The table lists the band gaps of 10 crystals of space group Imm2, calculated with PBE in CP2K. A relaxation with rev-vdW-DF2 provides the crystal structures used here. We obtain the mean atomic mass from the formula, not from the calculations.

| crystal | band gap (eV) | mean atomic mass (u) |
|---|---|---|
| Re2Te3Se | 0.000 | 139.0 |
| W3MoTe8 | 0.752 | 139.0 |
| W2Te3Se | 0.794 | 138.2 |
| ReMo3Te8 | 0.000 | 124.6 |
| Sn2Te3Se | 0.000 | 116.5 |
| TiMo3Te8 | 0.000 | 113.0 |
| Mo2Te3Se | 0.745 | 108.9 |
| WMo3Te6S2 | 0.483 | 108.5 |
| W3MoS8 | 0.950 | 75.3 |
| GeSn2C2 | 0.000 | 66.8 |

Compare W3MoTe8 and Mo2Te3Se: similar band gaps (0.752 eV, 0.745 eV), clearly different mean atomic masses (139.0 u, 108.9 u). Knowing the band gap tells us little about the mean atomic mass here. The 4 crystals that contain tungsten have a mean band gap of 0.745 eV, the others one of 0.124 eV.

Compared with measurement, PBE usually underestimates band gaps.